**Computed transverse speed of sound and volume per atom for crystals that contain zinc**

For 11 crystals that contain zinc, the transverse speed of sound and volume per atom were computed with LDA using VASP, and the results are given in the table.

```
crystal	transverse speed of sound (km/s)	volume per atom (Å³)
ZnHg3Te4 (P-4m2)	1.5	31.901
ZnAg3 (Cmmm)	1.8	15.444
Zn5TeSe4 (R3m)	2.3	22.745
CdZnS2 (P-4m2)	2.3	21.209
Zn4TeSe2S (Amm2)	2.4	22.227
ZnSe (zinc blende)	2.4	21.725
ZnS (zinc blende)	2.9	18.678
ZnSnN2 (P2_1/c)	3.0	13.698
Mg3ZnSe4 (P4/mmm)	3.1	19.218
ZnO (rock salt)	3.2	9.429
Mg3ZnO4 (P4/mmm)	5.1	9.127
```

Values of the volume per atom extend from 31.901 Å³ in the case of ZnHg3Te4 to 9.127 Å³ in the case of Mg3ZnO4. There is a general tendency for the transverse speed of sound to be lower when the volume per atom is larger. Against this tendency, the transverse speed of sound of Zn4TeSe2S is higher than that of ZnAg3, 2.4 km/s as opposed to 1.8 km/s, even though Zn4TeSe2S has the larger volume per atom of the two (22.227 Å³ as opposed to 15.444 Å³).